Computed values of maximum shift of a host atom and outward shift of the neighbours for nitrogen vacancies

Calculations with PBEsol in VASP were carried out for 10 nitrogen vacancies, and the resulting maximum shift of a host atom and outward shift of the neighbours are tabulated below.

```
crystal,crystal structure,defect,max. shift of a host atom (Å),mean outward shift of neighbours (Å)
ZrN,NiAs type,"N vacancy, +1.5% biaxial strain in the (0001) plane, cell of 35 atoms",0.10,0.050
Zr2HfN3,P-3m1,"N vacancy (next to 6 Zr), cell of 23 atoms",0.05,0.049
ZnSnN2,P-6m2,"N vacancy (next to 2 Sn and 3 Zn), cell of 31 atoms",0.80,0.048
Al3In5N8,Cm,"N vacancy (site 6 of 8), cell of 31 atoms",0.31,0.042
Nb2N,P-31m,"N vacancy (site 2 of 2), cell of 26 atoms",0.04,0.014
TaN,WC type,"N vacancy, cell of 35 atoms",0.01,0.007
ScAl2N3,P3m1,"N vacancy (next to 1 Al and 3 Sc), cell of 23 atoms",0.03,-0.024
Nb2CN,Pmmn,"N vacancy, cell of 31 atoms",0.07,-0.024
SiGeN2O,P2_1,"N vacancy (next to 1 Ge and 2 Si), cell of 29 atoms",0.34,-0.090
Ge3N4,P6_3/m,"N vacancy (site 1 of 2), cell of 27 atoms",0.11,-0.106
```

No clear relation between the outward shift of the neighbours and the maximum shift of a host atom can be seen in this table.